For 9 crystals of four elements, the table gives the volume per atom and effective hole mass. These values come from calculations with r2SCAN, carried out in VASP. The mean atomic mass comes straight from the formula and is not an outcome of the calculations.

| crystal | structure | mean atomic mass (u) | volume per atom (Å³) | hole mass (mₑ) |
|---|---|---|---|---|
| Cd4HgTe4Se | P1 | 124 | 33.982 | 0.16 |
| Zn2BeSeS2 | P3m1 | 47 | 18.876 | 0.40 |
| ScGaIn4N6 | P3 | 55 | 14.675 | 0.50 |
| CaTi2SnO6 | P4mm | 35 | 12.611 | 0.67 |
| Cs2LiSbI6 | Fm-3m | 116 | 43.156 | 0.98 |
| Li3AlGa2O6 | P-31m | 24 | 8.748 | 1.22 |
| ScGaIn2O6 | R3 | 44 | 11.755 | 1.66 |
| ZrHfTi2O8 | C2/m | 41 | 11.537 | 1.96 |
| Y2AsPO8 | I-4m2 | 34 | 12.567 | 3.49 |

Of all the crystals listed, Cs2LiSbI6 has the largest volume per atom (43.156 Å³) and Li3AlGa2O6 the smallest (8.748 Å³). There is a tendency here: where the volume per atom is larger, the mean atomic mass is mostly higher as well.

One exception is CaTi2SnO6 compared with ScGaIn2O6. Although the volume per atom of CaTi2SnO6 is larger, at 12.611 Å³ against 11.755 Å³, its mean atomic mass of 35 u is lower than the 44 u of ScGaIn2O6. Y2AsPO8 and ZrHfTi2O8 also fail to follow the pattern. The values 12.567 Å³ and 11.537 Å³ give Y2AsPO8 the larger volume per atom, but Y2AsPO8 reaches a mean atomic mass of 34 u, which is lower than the 41 u of ZrHfTi2O8. The 5 crystals that contain oxygen have a mean volume per atom of 11.444 Å³, the others one of 27.672 Å³.